Calculated with PET-OMat-S in UPET 0.3.1, the density and maximum zone-centre phonon frequency without LO shift of 9 crystals that contain zinc are collected in the table below. The column of mean atomic mass needs no calculation, since it follows from the formula. Some of these crystals exist only on paper, and calculations like these do not tell whether all of them can be made.

| crystal | density (g/cm³) | max. phonon at Γ, no LO shift (cm⁻¹) | mean atomic mass (u) |
|---|---|---|---|
| MgZnCr2O8 (P2) | 4.3 | 822 | 26.8 |
| Zn4SnTeSe4 (R3m) | 4.5 | 243 | 82.4 |
| Zn3Se2S (I-4m2) | 4.8 | 281 | 64.4 |
| MgZn2Pb3Te6 (P3m1) | 5.6 | 241 | 128.5 |
| Zn3Ge2 (P4/mbm) | 6.1 | 180 | 68.3 |
| La2TiZnO6 (P4/mmm) | 6.5 | 677 | 48.7 |
| HgZnTe2 (P3m1) | 6.5 | 161 | 130.3 |
| ZnAl3Co12 (P4/mmm) | 7.7 | 342 | 53.3 |
| Hf4ZnAu (C2/m) | 13.4 | 168 | 162.7 |

Where the maximum zone-centre phonon frequency without LO shift is higher, the mean atomic mass is usually lower. An exception is Zn4SnTeSe4 against Zn3Ge2: Zn4SnTeSe4 has the higher maximum zone-centre phonon frequency without LO shift of the two (243 cm⁻¹ against 180 cm⁻¹), yet its mean atomic mass of 82.4 u is higher than that of Zn3Ge2 (68.3 u). At 822 cm⁻¹, the maximum zone-centre phonon frequency without LO shift of MgZnCr2O8 is the highest in the set. That of HgZnTe2, 161 cm⁻¹, is the lowest.